### Calculated band gap and lattice parameter a, crystals of space group Pn-3m

We calculate band gap and lattice parameter a for 6 crystals of space group Pn-3m with LDA, running GPAW 26.7.0, and list the results below. The column of mean atomic mass comes from the chemical formula alone.

\begin{tabular}{lrrr}
\hline
crystal & band gap (eV) & a (Å) & mean atomic mass (u) \\
\hline
Cu2O3 & 0.000 & 4.586 & 35.0 \\
Cu2O & 0.680 & 4.185 & 47.7 \\
Ag2O3 & 0.000 & 4.932 & 52.7 \\
Cu2S & 1.316 & 4.821 & 53.1 \\
Cu2Se & 1.684 & 5.082 & 68.7 \\
Bi2O3 & 0.000 & 5.458 & 93.2 \\
\hline
\end{tabular}

We see a general tendency for a larger lattice parameter a to go with a higher mean atomic mass. Not every pair follows the pattern. For Cu2O3 and Cu2O, the lattice parameters a are 4.586 Å and 4.185 Å, so Cu2O3 has the larger lattice parameter a, yet the mean atomic masses are 35.0 u and 47.7 u, and the mean atomic mass of Cu2O3 is the lower one. The lattice parameter a climbs steadily down the group: Cu2O 4.185 Å, Cu2S 4.821 Å, Cu2Se 5.082 Å. Only one element differs between neighbours. The lattice parameter a spans from 4.185 Å for Cu2O to 5.458 Å for Bi2O3.